Here we give the band gap, formation energy and density of 7 crystals that contain silicon. The values come from revPBE+D3(BJ) calculations in CP2K 2026.2.

| crystal | band gap (eV) | formation energy (eV/atom) | density (g/cm³) |
|---|---|---|---|
| Si5Sn2C (Cmm2) | 0.000 | 0.3647 | 4.093 |
| Si3Ge2SnC2 (P3m1) | 0.000 | 0.4299 | 4.638 |
| CaSi2Ge2 (P-3m1) | 0.000 | −0.1616 | 4.010 |
| SiGe5N8 (Pm) | 2.604 | −0.2445 | 4.941 |
| Si3Ge3N8 (Pm) | 3.521 | −0.6080 | 4.336 |
| Si2GeN4 (Cc) | 3.554 | −0.7605 | 4.366 |
| Si3N4 (P6_3/m) | 4.303 | −1.1760 | 3.233 |

The band gap averages 3.495 eV over the 4 crystals that contain nitrogen. Over the other crystals it averages 0.000 eV. The band gap and the formation energy tend to move in opposite ways. A larger band gap usually comes with a lower formation energy.

revPBE+D3(BJ) usually gives band gaps that are smaller than the measured values.